Table of surface energy and mean nearest-neighbour distance for films that contain silver

We computed the surface energy and mean nearest-neighbour distance of 15 films that contain silver with EAM in LAMMPS. The values are listed below.

| crystal | crystal structure | film | surface energy (J/m²) | mean nearest-neighbour distance (Å) |
|---|---|---|---|---|
| NiAg2Pd(110) | Pmmm | 9.1 Å | 1.150 | 2.64 |
| Al5NiAg2(110) | Pmm2 | 7.0 Å | 1.013 | 2.73 |
| CoCu2Ag(11-20) | P3m1 | 5.2 Å | 1.469 | 2.50 |
| ZrAg(110) | P4/nmm | 7.3 Å | 1.285 | 2.89 |
| Ag3Pd(11-20) | P-6m2 | 8.5 Å | 1.200 | 2.74 |
| AgW4(010) | Fmmm | 4.5 Å | 2.123 | 2.71 |
| Ag2Pt3(001) | C2/m | 13.5 Å | 1.482 | 2.72 |
| Al3Ag(010) | P2/c | 11.5 Å | 1.064 | 2.81 |
| Ag2Au3(001) | Immm | 14.3 Å | 0.904 | 2.81 |
| CoAg(11-20) | R-3m | 8.0 Å | 1.308 | 2.57 |
| Al2CuAg2(001) | C2/m | 13.9 Å | 1.215 | 2.76 |
| TiAg(100) | P4/nmm | 8.7 Å | 1.298 | 2.84 |
| Zr2Ag(001) | I4/mmm | 11.9 Å | 1.963 | 2.95 |
| AlCuAg(11-20) | P3m1 | 5.6 Å | 1.277 | 2.59 |
| ZrAg5(110) | P4/mmm | 4.1 Å | 1.173 | 2.84 |

The highest surface energy in the table belongs to AgW4(010), with 2.123 J/m², and the lowest surface energy to Ag2Au3(001), with 0.904 J/m². For these crystals, the surface energy and the mean nearest-neighbour distance appear to vary independently of each other.